For 14 crystals of three elements, we calculate the minimum direct gap, effective hole mass and effective electron mass with PBE+D3(BJ), running the calculations in SIESTA 5.4.2, and collect the results in the table below. Before these calculations, PBE relaxes the crystal structures. The mean atomic mass does not come from the calculations. It follows directly from the chemical formula.

```
crystal,minimum direct gap (eV),mean atomic mass (u),hole mass (mₑ),electron mass (mₑ)
Si2GeN4 (Pm),3.52,26,1.162,0.45
SiSnC2 (P3m1),2.16,43,0.447,0.36
Zn2As2O7 (C2/m),2.12,36,1.775,0.27
SiGe5N8 (R-3m),2.07,36,0.778,0.43
SnSiO4 (I4_1md),1.93,35,1.446,0.26
MgZnSe2 (P6_3mc),1.74,62,0.355,0.13
Zn5SeS4 (R3m),1.72,53,0.418,0.16
MgZn6Se7 (R3m),1.42,69,0.291,0.11
Sr4Sb2O (I4/mmm),1.28,87,0.262,0.21
SnSiO4 (Pmmm),1.25,35,1.763,0.23
InAlN2 (Pmn2_1),1.07,42,0.416,0.18
Si4SnC5 (Imm2),0.98,29,0.576,0.29
Ga7As6P (R3m),0.41,69,0.071,0.03
Sb4Te5Se (Cm),0.31,120,0.219,0.14
```

Between Ga7As6P, at 0.03 mₑ, and Si2GeN4, at 0.45 mₑ, lie the effective electron masses of all the other crystals. Sort the crystals by effective electron mass, and their mean atomic masses mostly run the other way. With an effective electron mass of 0.36 mₑ, SiSnC2 outranks SnSiO4 (Pmmm) at 0.23 mₑ. Its mean atomic mass, however, comes out higher: 43 u for SiSnC2 against 35 u for SnSiO4 (Pmmm).